We start from 9 rubidium-doped crystals that contain oxygen. For each of them the table gives the change in volume per atom and maximum gap near the Fermi level, calculated at the r2SCAN level with the unnamed code.

```
crystal  crystal structure                      defect  change in volume (%)  max. gap near the Fermi level (eV)
Li2O                  Pnma  Rb-doped, cell of 48 atoms                 8.732                               5.505
BaWO4               I4_1/a  Rb-doped, cell of 24 atoms                 1.585                               5.126
KCaCO3F              P-6m2  Rb-doped, cell of 28 atoms                 1.193                               4.979
Sr3V2O8               R-3m  Rb-doped, cell of 52 atoms                 1.235                               3.976
K3TaO8               I-42m  Rb-doped, cell of 24 atoms                 1.794                               3.940
BaY2O4              spinel  Rb-doped, cell of 56 atoms                 0.344                               3.927
BaO              NiAs type  Rb-doped, cell of 36 atoms                 0.472                               3.021
BaTiO3                 R3m  Rb-doped, cell of 45 atoms                 0.005                               2.798
KNbO3                 P4mm  Rb-doped, cell of 40 atoms                 0.686                               1.996
```

Of the crystals in the table, Rb-doped Li2O has the largest change in volume per atom, 8.732 %, and Rb-doped BaTiO3 has the smallest, 0.005 %. In most cases, the crystal with the larger maximum gap near the Fermi level also has the larger change in volume per atom. The tendency does not hold for Rb-doped KCaCO3F and Rb-doped K3TaO8. The maximum gap near the Fermi level of Rb-doped KCaCO3F is larger, 4.979 eV against 3.940 eV, but its change in volume per atom, 1.193 %, is smaller than that of Rb-doped K3TaO8, 1.794 %.